# Crystals of space group P-4m2: formation energy and volume per atom

Below are 10 crystals of space group P-4m2. For each, formation energy and volume per atom were calculated with PBE+U, using VASP 6.6.1.

```
crystal      formation energy (eV/atom)  volume per atom (Å³)
CsNa3V2F12                       −3.039                  16.0
ZnFe8Co3O16                      −1.658                  11.1
MgCr8Co3O16                      −2.259                  10.9
CaNdGd2Si8                       −0.509                  20.3
CsRb3V2F12                       −3.180                  19.6
Cs3KV2F12                        −3.184                  20.6
CsK3V2F12                        −3.166                  18.1
Zn3Fe8SnO16                      −1.709                  11.4
Gd4Pd3Bi8                        −0.606                  27.4
Li3Mn8O16                        −1.986                  10.9
```

Series with one element moving down a group: CsNa3V2F12 16.0 Å³, CsK3V2F12 18.1 Å³, CsRb3V2F12 19.6 Å³. The volume per atom rises at each step. In this table, the formation energy does not follow the volume per atom in any clear way. CaNdGd2Si8 and Cs3KV2F12 have nearly the same volume per atom, 20.3 Å³ and 20.6 Å³. Their formation energy differs clearly: −0.509 eV/atom against −3.184 eV/atom. The crystals that contain oxygen number 4. Their volume per atom is 11.1 Å³ on average, against 20.3 Å³ for the others.